Table of maximum gap near the Fermi level and change in volume per atom, point defects in crystals that contain sulfur

Calculation setup: r2SCAN+D3(BJ), code unnamed. The table gives maximum gap near the Fermi level and change in volume per atom for 15 point defects in crystals that contain sulfur.

| crystal | crystal structure | defect | max. gap near the Fermi level (eV) | change in volume (%) |
|---|---|---|---|---|
| ZnS | wurtzite | 25% Te | 0.800 | 10.7 |
| Bi2S2O | Cmme | Te-doped, cell of 30 atoms | 0.908 | 3.2 |
| Mo3TeSeS4 | Cm | I-doped, cell of 45 atoms | 0.884 | 2.6 |
| TiS2 | CdI2 type | 5.56% Br | 0.375 | 1.9 |
| SiS2 | P2_1/c | In-doped, cell of 36 atoms | 3.208 | 1.9 |
| ZrTiSe2S2 | P3m1 | Br-doped, cell of 24 atoms | 0.302 | 1.6 |
| Zn3CdSe2S2 | Cm | In-doped, +2.4% biaxial strain in the (11-20) plane, cell of 32 atoms | 1.445 | 1.4 |
| ZnHgS2 | P6_3mc | In-doped, cell of 32 atoms | 0.662 | 1.0 |
| Sn2SeS3 | R-3m | Br-doped, cell of 24 atoms | 1.099 | 0.4 |
| GaS | R-3m | 7.14% Al | 1.966 | 0.1 |
| WMoSe2S2 | Pm | 25% Re | 0.637 | -0.2 |
| MoS2 | P6_3/mmc | C-doped, cell of 24 atoms | 0.307 | -0.5 |
| As2S3 | P2_1/c | 4.17% Br | 1.306 | -0.6 |
| Bi2Te2S | R-3m | 14.3% Si | 0.596 | -0.9 |
| SnS2 | R-3m | Rh-doped, cell of 36 atoms | 1.112 | -2.7 |

- I see no consistent connection between change in volume per atom and maximum gap near the Fermi level in these data.
- Of all entries, ZnS with 25% Te has the largest change in volume per atom, at 10.7 %. Rh-doped SnS2 has the smallest, at -2.7 %.
- Mean change in volume per atom: 4.4 % for the 3 crystals that contain zinc, 0.6 % for the remaining ones.